**Crystals of space group Pm-3m: volume per atom and density**

We calculated the volume per atom and density of 10 crystals of space group Pm-3m. The method was PBEsol+D3(BJ), and the program was VASP.

| crystal | volume per atom (Å³) | density (g/cm³) |
|---|---|---|
| B | 6.5 | 2.75 |
| P | 13.7 | 3.75 |
| Sr3SnO | 25.4 | 5.19 |
| Se | 21.0 | 6.24 |
| Ga | 17.9 | 6.45 |
| As | 18.8 | 6.62 |
| Sb | 27.8 | 7.28 |
| Mn3SnN | 10.9 | 9.06 |
| LaRh3C | 14.4 | 10.61 |
| Au | 18.9 | 17.34 |

No clear trend links the density to the volume per atom here. Each density in this study is computed from the mean atomic mass and the volume per atom. The mass in u is divided by the volume in Å³. The factor 1.6605 then converts this ratio to g/cm³. Of all crystals listed, Sb has the largest volume per atom (27.8 Å³). B has the smallest volume per atom (6.5 Å³).